Table of volume per atom, density and elastic constant C44 for crystals that contain platinum

The table below lists the volume per atom, density and elastic constant C44 of 9 crystals that contain platinum, calculated with CHGNet 0.3.0 in the chgnet package.

| crystal | volume per atom (Å³) | density (g/cm³) | C44 (GPa) |
|---|---|---|---|
| PtTeS (F-43m) | 24.873 | 7.89 | 10.0 |
| PtSn2 (fluorite) | 23.069 | 10.38 | 0.9 |
| Cs2AuPtF6 (Fm-3m) | 19.722 | 6.50 | 5.0 |
| HfPt (CsCl type) | 18.472 | 16.79 | 16.0 |
| ScPt (CsCl type) | 18.050 | 11.04 | 17.7 |
| GaPt3 (Cu3Au type) | 15.364 | 17.70 | 13.0 |
| AlPt (CsCl type) | 14.756 | 12.50 | 45.9 |
| PtRu2 (CdI2 type) | 14.595 | 15.06 | 60.1 |
| Be5Pt (F-43m) | 8.923 | 7.45 | 51.8 |

The volume per atom and the elastic constant C44 tend to move in opposite directions in this table, although not every pair of crystals follows the pattern. PtTeS and PtSn2 go against this tendency. The volume per atom is 24.873 Å³ for PtTeS and 23.069 Å³ for PtSn2, so it is larger for PtTeS, but the elastic constant C44 of PtTeS is higher: 10.0 GPa compared with 0.9 GPa. The elastic constant C44 ranges from 0.9 GPa for PtSn2 to 60.1 GPa for PtRu2.